Table of mean nearest-neighbour distance, band gap and density for crystals of space group Cmm2 that contain sulfur

For each of 8 crystals of space group Cmm2 that contain sulfur, the table gives the mean nearest-neighbour distance, band gap and density as calculated with r2SCAN in VASP 6.6.1.

| crystal | mean nearest-neighbour distance (Å) | band gap (eV) | density (g/cm³) |
|---|---|---|---|
| VCu3Se2S2 | 2.267 | 1.0 | 4.7 |
| TiVW2S8 | 2.322 | 0.0 | 5.4 |
| Cu3AsSe2S2 | 2.342 | 0.0 | 5.1 |
| TaCu3Se2S2 | 2.351 | 1.9 | 5.7 |
| NbCu3Se2S2 | 2.352 | 1.6 | 4.8 |
| Mg3ZnSe2S2 | 2.430 | 3.0 | 3.2 |
| NbAg3Te2S2 | 2.502 | 1.3 | 5.1 |
| CdHg3Te2S2 | 2.646 | 0.0 | 7.0 |

The mean nearest-neighbour distance is largest for CdHg3Te2S2 and smallest for VCu3Se2S2, at 2.646 Å and 2.267 Å respectively. The data show no systematic dependence of density on mean nearest-neighbour distance. Down the group, the mean nearest-neighbour distance does not change monotonically: VCu3Se2S2 2.267 Å, NbCu3Se2S2 2.352 Å, TaCu3Se2S2 2.351 Å.